For 12 crystals that contain copper, the density and formation energy were calculated with Quantum ESPRESSO 7.5 at the vdW-DF3-opt2 level. The results are given in the table.

```
crystal,density (g/cm³),formation energy (eV/atom)
Cu3Au2Sn (C2),12.62,0.00
CuAuSn (I4/mmm),11.49,-0.09
AlCu5Au2 (I4/mmm),11.47,-0.10
AlCu5Hg2 (I4/mmm),10.89,0.02
Cu5Sn (R32),9.10,0.04
AlCd2Cu5 (I4/mmm),8.47,-0.05
In4CuAgAs2Te4 (C222),5.74,-0.19
CuGeAsTe (R3m),5.63,0.01
Cu2GeSe3 (Cm),5.51,-0.16
CuGeAsSe (R3m),5.47,-0.12
CdCu2SnS4 (I-42m),4.75,-0.50
GaCuS2 (I-42d),4.39,-0.67
```

A higher density is, in most cases, accompanied by a higher formation energy. AlCu5Au2 goes against this: its density is higher than that of CuGeAsTe (11.47 g/cm³ against 5.63 g/cm³), yet its formation energy is lower (-0.10 eV/atom against 0.01 eV/atom). Averaged over the 3 crystals that contain gold, the density is 11.86 g/cm³. For the remaining crystals, the average is 6.66 g/cm³. It should be kept in mind that the synthesis of all these crystals is not demonstrated by such calculations, and some are known only on paper.